# Crystals of space group C2/c: maximum atomic spin moment and volume per atom

This entry covers 15 crystals of space group C2/c. Their maximum atomic spin moment and volume per atom were calculated with PBE, using VASP. The mean atomic mass needs no calculation. The formula fixes it.

| crystal | max. spin moment of an atom (μB) | volume per atom (Å³) | mean atomic mass (u) |
|---|---|---|---|
| HfCo2P12 | 0.0 | 15.38 | 44.54 |
| Mn2WP12 | 0.0 | 14.54 | 44.36 |
| Ca2ZnNi2 | 0.0 | 19.38 | 52.58 |
| SrNi4As6 | 0.0 | 17.48 | 70.17 |
| Co2Ni2B3 | 0.0 | 8.38 | 38.24 |
| Zr2CrRe2B6 | 0.0 | 11.08 | 61.07 |
| Sr2Ni2Sn | 0.0 | 23.76 | 82.27 |
| VFeP8 | 0.8 | 15.45 | 35.46 |
| VMn2P12 | 0.8 | 14.52 | 35.50 |
| VMn2As12 | 0.9 | 18.13 | 70.66 |
| NiH2SO5 | 1.6 | 9.85 | 19.20 |
| Fe4B3 | 1.9 | 8.55 | 36.54 |
| LaMn2Pt2As6 | 2.8 | 19.20 | 98.95 |
| Ca2Mn2Ga | 3.5 | 22.81 | 51.95 |
| YMn2O4 | 4.4 | 13.15 | 37.54 |

The volume per atom ranges from 8.38 Å³ for Co2Ni2B3 to 23.76 Å³ for Sr2Ni2Sn. The mean atomic mass and the volume per atom tend to rise together. Some crystals do not follow this. Zr2CrRe2B6 and VFeP8 do not fit the tendency. The mean atomic mass is 61.07 u for Zr2CrRe2B6 and 35.46 u for VFeP8. The volume per atom is 11.08 Å³ for Zr2CrRe2B6 and 15.45 Å³ for VFeP8, so the volume per atom of Zr2CrRe2B6 is smaller. Likewise, SrNi4As6 has a higher mean atomic mass than Ca2Mn2Ga, at 70.17 u compared with 51.95 u. Its volume per atom of 17.48 Å³ is nevertheless smaller than the 22.81 Å³ of Ca2Mn2Ga. Split the table into the 3 crystals that contain boron and the rest. The mean volume per atom is 9.34 Å³ for the first group and 16.97 Å³ for the second.